# Minimum optical phonon frequency, maximum zone-centre phonon frequency without LO shift, band gap and mean nearest-neighbour distance of crystals that contain cadmium

With Quantum ESPRESSO, the minimum optical phonon frequency, maximum zone-centre phonon frequency without LO shift, band gap and mean nearest-neighbour distance were computed at the PBEsol level for 14 crystals that contain cadmium, which are collected in the following table.

| crystal | min. optical phonon at Γ (cm⁻¹) | max. phonon at Γ, no LO shift (cm⁻¹) | band gap (eV) | mean nearest-neighbour distance (Å) |
|---|---|---|---|---|
| CdHgTeSe (Pmm2) | 22.39 | 170.26 | 0.0 | 2.7016 |
| Cd4TeSe2S (P3m1) | 23.12 | 267.51 | 0.0 | 2.6188 |
| VCd2SbAs4 (Pmm2) | 26.86 | 346.75 | 0.0 | 2.4824 |
| YCdAu2 (Heusler) | 67.58 | 159.90 | 0.0 | 2.9647 |
| CdP4 (P2_1/c) | 31.80 | 468.88 | 0.2 | 2.2703 |
| Cd4Te3S (Pm-3m) | -69.00 | 148.44 | 0.0 | 2.9402 |
| Zn2Cd3TeS4 (I-4m2) | 27.23 | 291.98 | 0.3 | 2.4517 |
| ZnCd3S4 (P-43m) | 52.77 | 297.86 | 1.2 | 2.4076 |
| ZnCd (Fd-3m) | 81.25 | 122.43 | 0.0 | 2.8623 |
| ZnCd2S3 (P3m1) | 37.59 | 324.89 | 1.1 | 2.4209 |
| CdTe (wurtzite) | 26.94 | 144.78 | 0.7 | 2.8148 |
| Ca3CdO4 (Cmmm) | 107.70 | 467.94 | 2.6 | 2.3576 |
| Zn3CdSe4 (Cm) | 37.88 | 216.52 | 0.9 | 2.4627 |
| ZnCdAsI (R3m) | 35.25 | 256.05 | 0.0 | 2.5262 |

Among the listed crystals, the mean nearest-neighbour distance of YCdAu2 is largest and that of CdP4 is smallest, with 2.9647 Å and 2.2703 Å respectively. In general, a higher maximum zone-centre phonon frequency without LO shift goes with a smaller mean nearest-neighbour distance in this table, although the relation does not hold for every pair. One deviation is found for Cd4TeSe2S and Zn3CdSe4. The maximum zone-centre phonon frequency without LO shift is 267.51 cm⁻¹ for Cd4TeSe2S and 216.52 cm⁻¹ for Zn3CdSe4, while the mean nearest-neighbour distance is 2.6188 Å and 2.4627 Å, so the mean nearest-neighbour distance of Cd4TeSe2S is larger despite its higher maximum zone-centre phonon frequency without LO shift. Band gaps obtained with PBEsol are, as a rule, smaller than measured band gaps. In the phonon table, imaginary frequencies are listed as negative values. A negative entry indicates that the structure is not stable in this form.